## The work function, mean nearest-neighbour distance, density of states near the Fermi level and surface energy of films with (010) faces that contain molybdenum

Listed here are 11 films with (010) faces that contain molybdenum with their work function, mean nearest-neighbour distance, density of states near the Fermi level and surface energy, all calculated with PBEsol using VASP 6.6.1.

```
crystal       crystal structure    film  work function (eV)  mean nearest-neighbour distance (Å)  DOS within 0.2 eV of the Fermi level (states/eV per atom)  surface energy (J/m²)
Pt2Mo(010)                 Immm   3.9 Å                 5.6                                2.633                                                      1.351                  3.001
Ti3MoN2(010)               Imm2   8.3 Å                 3.6                                2.007                                                      0.851                  2.105
W3Mo(010)                P2_1/m   6.7 Å                 4.9                                2.669                                                      0.870                  3.539
Ta2W3Mo(010)               Cmm2   9.1 Å                 4.8                                2.705                                                      0.737                  3.132
WMo2(010)                  Fmmm   4.4 Å                 4.6                                2.558                                                      1.034                  3.136
TiTaMo2(010)               Imm2   8.9 Å                 4.6                                2.625                                                      1.040                  2.708
W5Mo(010)                  Cmmm   6.7 Å                 4.9                                2.673                                                      0.935                  3.592
NbMo2(010)                 Fmmm   6.8 Å                 4.7                                2.700                                                      1.052                  2.991
WMo(010)                   Cmme   4.5 Å                 4.6                                2.572                                                      1.060                  3.207
TaWMo3(010)                  Cm   8.9 Å                 4.7                                2.650                                                      0.783                  3.175
MoP2(010)                Cmc2_1  16.7 Å                 4.8                                2.265                                                      0.241                  1.574
```

There is no evident connection here between surface energy and density of states near the Fermi level. At 1.351 states/eV per atom, the density of states near the Fermi level of Pt2Mo(010) is the highest in the table. The density of states near the Fermi level of MoP2(010), at 0.241 states/eV per atom, is the lowest.